The table lists 11 crystals with the half-Heusler structure together with their density and Fermi velocity. All values were calculated with LDA in GPAW. We expect the densities to be slightly high. The reason is that LDA usually gives volumes slightly smaller than measured.

| crystal | density (g/cm³) | mean Fermi velocity (×10⁵ m/s) |
|---|---|---|
| TiCoSi | 5.48 | 1.5 |
| AlCoCu | 6.27 | 3.1 |
| CoRuSi | 7.94 | 1.9 |
| MnNiSb | 8.25 | 7.0 |
| ZnNiSb | 8.45 | 8.9 |
| MgNiBi | 8.56 | 7.1 |
| MgAuSn | 8.81 | 10.3 |
| AlCoPt | 10.08 | 2.3 |
| InAuGe | 10.08 | 9.3 |
| ZnGaAu | 10.40 | 12.4 |
| InCuAu | 10.95 | 11.2 |

There is a general trend between the density and the Fermi velocity. It is not strict, but a higher density mostly means a higher Fermi velocity. An example against the trend is AlCoPt compared with ZnNiSb. With 10.08 g/cm³ against 8.45 g/cm³, AlCoPt has the higher density. Its Fermi velocity, however, is lower: 2.3 ×10⁵ m/s against 8.9 ×10⁵ m/s.

Of the crystals in the table, 4 contain gold. Their average density is 10.06 g/cm³. For the remaining crystals the average is 7.86 g/cm³. Look at the column for the density. Its largest entry, 10.95 g/cm³, is that of InCuAu. Its smallest entry, 5.48 g/cm³, is that of TiCoSi.